The work function and density of states near the Fermi level of films with (001) faces

The table lists the work function and density of states near the Fermi level of 6 films with (001) faces, calculated with PBE in PySCF 2.15.1. Before these calculations, the structures were relaxed with LDA.

| crystal | crystal structure | film | work function (eV) | DOS within 0.2 eV of the Fermi level (states/eV per atom) |
|---|---|---|---|---|
| W(001) | bcc | 11.0 Å | 4.08 | 0.82 |
| Ag2Pt(001) | – | 12 Å, Pt at the surface | 5.75 | 0.65 |
| CaGe(001) | – | 8 Å, Ca at the surface | 3.33 | 0.47 |
| CuAg2(001) | – | 12 Å, Cu at the surface | 4.39 | 0.28 |
| Ag2Au(001) | – | 12 Å, Au at the surface | 5.03 | 0.25 |
| Ag(001) | – | 12 Å, Ag at the surface | 4.23 | 0.25 |

Of the crystals listed, Ag2Pt(001) has the largest work function, at 5.75 eV, and CaGe(001) the smallest work function, at 3.33 eV. The values of density of states near the Fermi level and work function in the table appear unrelated.